Table of band gap and mean nearest-neighbour distance for films that contain selenium

For 11 films that contain selenium, the band gap and mean nearest-neighbour distance were calculated with r2SCAN using VASP and are given below.

| crystal | crystal structure | film | band gap (eV) | mean nearest-neighbour distance (Å) |
|---|---|---|---|---|
| Mg3Te2Se(110) | – | 12 Å, Se at the surface | 1.098 | 2.725 |
| Pb2TeSe(110) | P4mm | 9.5 Å | 0.859 | 2.943 |
| Cd3SeS2(110) | Cmc2_1 | 6.3 Å | 2.349 | 2.511 |
| ZnCdSe2(010) | Pmc2_1 | 14.4 Å | 1.724 | 2.498 |
| PtSnSe(001) | P2_13 | 12.7 Å | 0.571 | 2.529 |
| HfSe(11-20) | WC type | 5.2 Å | 0.000 | 2.694 |
| ZnSe(10-10) | wurtzite | 7.0 Å | 2.374 | 2.376 |
| Pb3Se2S(001) | Immm | 6.4 Å | 0.000 | 2.965 |
| BeSe(110) | zinc blende | 3.7 Å | 4.037 | 2.130 |
| Ca3SeS2(11-20) | P-6m2 | 6.0 Å | 2.228 | 2.721 |
| TlSe(101) | I4/mcm | 10.8 Å | 0.887 | 2.761 |

Crystals with a larger mean nearest-neighbour distance mostly have a smaller band gap. Mg3Te2Se(110) and PtSnSe(001) run against this tendency. The mean nearest-neighbour distance is 2.725 Å for Mg3Te2Se(110) and 2.529 Å for PtSnSe(001), but the band gap of Mg3Te2Se(110), 1.098 eV, is larger than that of PtSnSe(001), 0.571 eV. The mean nearest-neighbour distance hardly distinguishes HfSe(11-20) from Ca3SeS2(11-20), at 2.694 Å and 2.721 Å. The band gap, at 0.000 eV and 2.228 eV, does.